## Table of band gaps for crystals that contain antimony

For 10 crystals that contain antimony we calculated the band gaps with rev-vdW-DF2 in VASP, and the results are gathered in the table below. These calculations start from structures that had already been relaxed with rVV10. Note on the columns: the mean atomic mass follows from the formula alone and does not depend on the calculations.

| crystal | structure | band gap (eV) | mean atomic mass (u) |
|---|---|---|---|
| Al2B4SbN5 | Cm | 0.000 | 24.1 |
| BSbN2 | P-6m2 | 0.000 | 40.1 |
| InGeSbTe4 | R3m | 0.000 | 117.1 |
| GaGeSbTe4 | R3m | 0.000 | 110.6 |
| GeBiSbTe4 | R3m | 0.000 | 130.5 |
| ScGeSbTe4 | R3m | 0.172 | 107.1 |
| AlB2Sb3 | Amm2 | 0.324 | 69.0 |
| SnBiSbS4 | R3m | 0.457 | 82.5 |
| GeSb2Te2S2 | R3m | 0.606 | 90.8 |
| ScGe2SbS5 | P3m1 | 0.819 | 52.5 |

For the 3 crystals that contain sulfur, the band gap averages 0.627 eV, whereas the other crystals come to 0.071 eV on average. We could not find any clear connection between the band gap and the mean atomic mass in these crystals.